Comparing crystals that contain sulfur by minimum direct gap, density and volume per atom

The table brings together 11 crystals that contain sulfur and their minimum direct gap, density and volume per atom, every figure the result of a calculation with PBE, run in Quantum ESPRESSO.

| crystal | minimum direct gap (eV) | density (g/cm³) | volume per atom (Å³) |
|---|---|---|---|
| SnPb4Se3S2 (R-3m) | 0.3 | 7.3 | 28.3 |
| HfS2 (P4_2/nmc) | 0.8 | 6.5 | 20.6 |
| LaSO (Cmce) | 2.0 | 5.2 | 19.7 |
| CdSn2S3 (P-3m1) | 0.3 | 5.2 | 23.7 |
| ZnS (NiAs type) | 1.5 | 4.8 | 16.8 |
| Cd6PbS7 (R3m) | 1.1 | 4.8 | 27.4 |
| Ge2Se3S (C2) | 1.8 | 4.0 | 28.6 |
| In2S3 (Cc) | 1.0 | 3.9 | 28.1 |
| MgZnS2 (R3m) | 2.4 | 3.0 | 21.6 |
| ZrS2O6 (Pa-3) | 3.5 | 2.7 | 16.9 |
| KNaH2S2 (Pm) | 2.9 | 1.7 | 21.4 |

Where the density is higher, the minimum direct gap is usually smaller. The comparison of LaSO with In2S3 goes against the trend. With 5.2 g/cm³ to 3.9 g/cm³, LaSO has the higher density, but with 2.0 eV to 1.0 eV, its minimum direct gap is the larger of the two.